The table below collects the formation energy and volume per atom for 16 crystals of four elements, computed with LDA in the unnamed plane-wave code. Unlike the other columns, the mean atomic mass follows from the formula alone.

```
crystal	formation energy (eV/atom)	mean atomic mass (u)	volume per atom (Å³)
LiMoPO5 (Pnma)	-2.3838	27	10.754
TiNbV2O8 (Imm2)	-2.9394	31	10.089
SrSc2NbO6 (R32)	-3.2313	37	12.070
LaYNb2O8 (C2)	-3.4949	45	12.451
FeCoPd2B4 (Pm)	-0.2850	46	8.664
Mg8Te2Se3S3 (P3m1)	-1.2125	49	25.495
Ru2PS2Br (P2_1)	-0.6063	63	15.487
CoIr2RuSi8 (P2/m)	-0.4975	64	14.182
Hf2Si3Sn2C3 (R3m)	0.2480	71	15.712
LaFeAsS (P4/nmm)	-1.0984	75	18.607
Si3Sn2Pb2C3 (R3m)	0.3481	77	17.699
InBiSeO2 (I4mm)	-1.1531	87	16.781
ZnCd3TeSe3 (R3m)	-0.5031	96	26.981
Ge2Sn2Te3Se3 (Cm)	-0.1927	100	25.175
Cd2Pb2SeS3 (I4/mmm)	-0.5237	102	22.654
Ge2Sn2Pb3C3 (R3m)	0.9634	104	21.102
```

As a rough rule in this table, a higher mean atomic mass goes along with a larger volume per atom, with some exceptions. Not every pair fits. With 87 u, InBiSeO2 has a higher mean atomic mass than Mg8Te2Se3S3 (49 u), and still its volume per atom of 16.781 Å³ is smaller than that of Mg8Te2Se3S3, 25.495 Å³.

Of all the crystals here, ZnCd3TeSe3 gives the largest volume per atom, 26.981 Å³, and FeCoPd2B4 the smallest volume per atom, 8.664 Å³. Here's one grouping: 3 crystals that contain tellurium, with a mean volume per atom of 25.884 Å³, and the others, with a mean of 15.096 Å³.